VASP 6.6.1 calculations with AM05 gave the volume per atom, Fermi velocity, Young's modulus and density of states near the Fermi level of the 6 crystals that contain platinum in the table.

<table>
<tr><th>crystal</th><th>structure</th><th>volume per atom (Å³)</th><th>mean Fermi velocity (×10⁵ m/s)</th><th>Young's modulus (GPa)</th><th>DOS within 0.2 eV of the Fermi level (states/eV per atom)</th></tr>
<tr><td>PtSn2</td><td>fluorite</td><td>22.32</td><td>8.9</td><td>81.07</td><td>0.338</td></tr>
<tr><td>In2Pt</td><td>antifluorite</td><td>21.53</td><td>11.4</td><td>85.93</td><td>0.378</td></tr>
<tr><td>PtAs</td><td>NiAs type</td><td>17.47</td><td>6.8</td><td>77.98</td><td>0.471</td></tr>
<tr><td>MnPt3</td><td>Cu3Au type</td><td>14.41</td><td>3.9</td><td>291.42</td><td>0.813</td></tr>
<tr><td>Co3Pt</td><td>Cu3Au type</td><td>11.65</td><td>3.3</td><td>303.79</td><td>1.215</td></tr>
<tr><td>NiPt3</td><td>Cu3Au type</td><td>13.88</td><td>3.0</td><td>274.94</td><td>1.586</td></tr>
</table>

Co3Pt has the highest Young's modulus in the table (303.79 GPa), and PtAs has the lowest Young's modulus (77.98 GPa). On the whole, the Young's modulus is lower for crystals whose volume per atom is larger.

An exception: PtSn2 has a larger volume per atom than PtAs (22.32 Å³ against 17.47 Å³), yet its Young's modulus is higher (81.07 GPa against 77.98 GPa). Mean Young's modulus: 290.05 GPa for the 3 crystals that belong to the Cu3Au type, 81.66 GPa for the remaining ones.